## Calculated density and volume per atom for crystals of space group P-3m1

We ran PET-MAD-S 1.6 calculations in UPET 0.3.1 on 9 crystals of space group P-3m1, and the table shows the resulting density and volume per atom.

```
crystal    density (g/cm³)  volume per atom (Å³)
K2AgCl3                3.0                 27.18
CsMo2BiO8              4.2                 21.87
K2PtF6                 4.9                 14.61
Ba2NF                  5.7                 22.44
AlGa2InO6              5.9                 10.63
AlGa2N3                6.4                  8.97
ZrV2N3                 6.6                  9.91
ZrMo2N3                8.5                 10.65
NbMo3N4                8.9                 10.21
```

The density ranges from 3.0 g/cm³ for K2AgCl3 up to 8.9 g/cm³ for NbMo3N4. The density and the volume per atom broadly move in opposite directions here, with a higher density typically paired with a smaller volume per atom. ZrMo2N3 and AlGa2N3 break the pattern: ZrMo2N3 has the higher density of the two (8.5 g/cm³ versus 6.4 g/cm³), and still its volume per atom (10.65 Å³) is larger than that of AlGa2N3 (8.97 Å³). Because density is the mean atomic mass over the volume per atom, the heavier atoms of ZrMo2N3 (54.2 u on average, against 34.7 u for AlGa2N3) account for its higher density, even though each of its atoms has more room than in AlGa2N3.